# Point defects in crystals that contain palladium: calculated maximum shift of a host atom, defect formation energy and outward shift of the neighbours

For 15 point defects in crystals that contain palladium, the maximum shift of a host atom, defect formation energy and outward shift of the neighbours were computed with PET-MAD-S 1.6. The program used was UPET 0.3.1. The table summarises the results.

\begin{tabular}{lrrrrr}
\hline
crystal & crystal structure & defect & max. shift of a host atom (Å) & defect formation energy (eV) & mean outward shift of neighbours (Å) \\
\hline
Ga5Pd & I4/mcm & Ga-on-Pd antisite, cell of 24 atoms & 0.072 & 2.76 & 0.06 \\
Pd6Si2Ge & P-6 & Si vacancy (site 2 of 2), cell of 26 atoms & 0.138 & 2.30 & -0.03 \\
CaNbPd6 & P4/mmm & Pd vacancy (next to 2 Ca, 2 Nb and 8 Pd), cell of 31 atoms & 0.174 & 2.01 & -0.03 \\
Pd2Si & P-62m & Si vacancy (site 1 of 2), cell of 26 atoms & 0.310 & 1.92 & 0.07 \\
PdPtGe2 & Pmn2\_1 & Pd vacancy, cell of 31 atoms & 0.271 & 1.37 & -0.08 \\
NiPd2PtSi4 & Pm & Si vacancy (site 3 of 4), cell of 31 atoms & 0.108 & 0.98 & 0.06 \\
Li2AlPd & F-43m & Li vacancy (next to 4 Al and 4 Li), cell of 63 atoms & 0.258 & 0.93 & -0.14 \\
PdPt3Si4 & Pm & Si vacancy (site 2 of 4), cell of 31 atoms & 0.155 & 0.86 & 0.02 \\
ScPd7As2 & I4/mmm & Pd vacancy (10-fold site), cell of 29 atoms & 0.069 & 0.81 & -0.02 \\
PdTe & P4\_2/m & Te-on-Pd antisite (site 2 of 3), cell of 32 atoms & 0.300 & 0.64 & 0.30 \\
PdPt5Si5Ge & P4mm & Si vacancy (site 3 of 5), cell of 47 atoms & 0.178 & 0.43 & 0.14 \\
Mg4Pd3 & R-3 & Pd vacancy, cell of 27 atoms & 0.203 & 0.24 & 0.00 \\
Ag6AuPd & P4/mmm & Pd-on-Au antisite, cell of 32 atoms & 0.029 & -0.03 & -0.02 \\
PdSe & NiAs type & Pd vacancy, cell of 35 atoms & 0.080 & -0.44 & -0.01 \\
LaScPd6 & P4/mmm & Sc-on-Pd antisite (next to 8 Pd and 4 Sc), cell of 32 atoms & 0.204 & -0.47 & 0.03 \\
\hline
\end{tabular}

For the crystals listed, outward shift of the neighbours and maximum shift of a host atom appear to be unrelated. Of the crystals in the table, the Si vacancy in Pd2Si has the largest maximum shift of a host atom, 0.310 Å, and the Pd-on-Au antisite in Ag6AuPd has the smallest, 0.029 Å.